Here 19 crystals that contain nitrogen are listed with minimum direct gaps. These values were calculated in GPAW with HSE06@PBE. The crystal structures had been relaxed beforehand with PBEsol. No calculation enters the mean atomic mass. It is fixed by the composition.

```
crystal             minimum direct gap (eV)  mean atomic mass (u)
GaBPN (P3m1)                          1.366                  31.4
ZrGe2N4 (R3m)                         1.970                  41.8
AlNO4 (P3_221)                        7.928                  17.5
GaInN2 (P6_3mc)                       1.271                  53.1
Al7InN8 (Cmmm)                        5.216                  26.0
Li5GaTeN2 (P4/mmm)                    1.424                  28.9
Y6AlGaN8 (P3m1)                       2.143                  46.4
CdGeN2 (R-3m)                         1.935                  53.3
Si3N2O3 (Cmc2_1)                      4.854                  20.0
BNO4 (I-4)                            9.221                  14.8
In5B3N8 (Cmm2)                        1.384                  44.9
Ga3P2N (I-4m2)                        1.096                  47.5
La3Al3N2O6 (Cm)                       3.804                  44.4
GaPN2O (Cm)                           5.606                  28.9
GaN (wurtzite)                        3.207                  41.9
ZrRuN2 (R-3m)                         1.918                  55.1
NaGeNO (Pca2_1)                       4.372                  31.4
Hf2SN2 (P6_3/mmc)                     2.963                  83.4
CaSbCN (R3m)                          1.373                  47.0
```

Where the mean atomic mass is higher, the minimum direct gap is usually smaller. One exception is Hf2SN2. Its mean atomic mass of 83.4 u exceeds the 31.4 u of GaBPN. Its minimum direct gap, 2.963 eV, is nevertheless larger than the 1.366 eV of GaBPN. Split the table by whether the crystals contain oxygen. The 6 that do have a mean minimum direct gap of 5.964 eV. The others have a mean of 2.097 eV. The minimum direct gap is largest for BNO4 (9.221 eV). It is smallest for Ga3P2N (1.096 eV).